A table of density, volume per atom, band gap and effective hole mass for crystals of space group Cm

Using SIESTA with PBEsol, I calculated the density, volume per atom, band gap and effective hole mass of 12 crystals of space group Cm, and these are the values.

\begin{tabular}{lrrrr}
\hline
crystal & density (g/cm³) & volume per atom (Å³) & band gap (eV) & hole mass (mₑ) \\
\hline
SiGe3Sn2N8 & 6.400 & 11.035 & 0.84 & 0.84 \\
ZrSnPb2Se6 & 5.628 & 32.398 & 0.48 & 1.04 \\
ScAl3O6 & 3.810 & 9.672 & 4.22 & 2.02 \\
MgZn2Be2O5 & 4.387 & 9.580 & 2.36 & 1.74 \\
NbVO5 & 4.103 & 12.941 & 1.54 & 1.99 \\
AlB3P4 & 2.756 & 13.804 & 0.36 & 0.33 \\
YSc3InN5 & 5.580 & 12.160 & 0.66 & 0.52 \\
Mg2SiGeO6 & 3.842 & 10.603 & 3.12 & 2.83 \\
Ta3NbN4O4 & 7.793 & 13.419 & 1.94 & 1.06 \\
Al2In3As2P3 & 4.309 & 24.709 & 1.00 & 0.17 \\
Zn5CdTeSeS4 & 4.773 & 22.445 & 1.00 & 0.49 \\
Nb2SnPb3O9 & 8.110 & 14.608 & 1.07 & 1.44 \\
\hline
\end{tabular}

The effective hole mass and the band gap tend to go together: a larger effective hole mass mostly comes with a larger band gap. One exception is ZrSnPb2Se6: its effective hole mass is larger than that of Al2In3As2P3 (1.04 mₑ against 0.17 mₑ), yet its band gap is smaller (0.48 eV against 1.00 eV). For ScAl3O6 the effective hole mass is 2.02 mₑ and the band gap 4.22 eV. For NbVO5 the effective hole mass is similar at 1.99 mₑ, but the band gap is clearly different at 1.54 eV.

The calculations say nothing about whether each of these crystals can actually be made. Some are known only on paper.